Effective hole mass and band gap computed for crystals of space group Pmm2 that contain phosphorus

Calculations with r2SCAN in VASP give the effective hole mass and band gap of the 7 crystals of space group Pmm2 that contain phosphorus shown in the table. These calculations start from structures relaxed with PBE. The mean atomic mass follows from the formula alone and is not computed.

```
crystal	hole mass (mₑ)	band gap (eV)	mean atomic mass (u)
AlGaSbP	0.189	0.500	62.4
Al4SbAsP2	0.369	0.857	45.8
B4P3N	0.286	0.906	18.8
Al3B3AsP5	0.308	0.917	28.6
Al2In2SbAsP2	0.189	0.960	67.8
Al3In3AsP5	0.298	1.656	54.6
Al3Ga3AsP5	0.293	1.729	43.3
```

Knowing the effective hole mass of a crystal in this table says little about its band gap. At one end of the band gap range stands Al3Ga3AsP5 with 1.729 eV. At the other end stands AlGaSbP with 0.500 eV. Whether every crystal in the list can be made is not decided by such calculations. Some of them are purely hypothetical.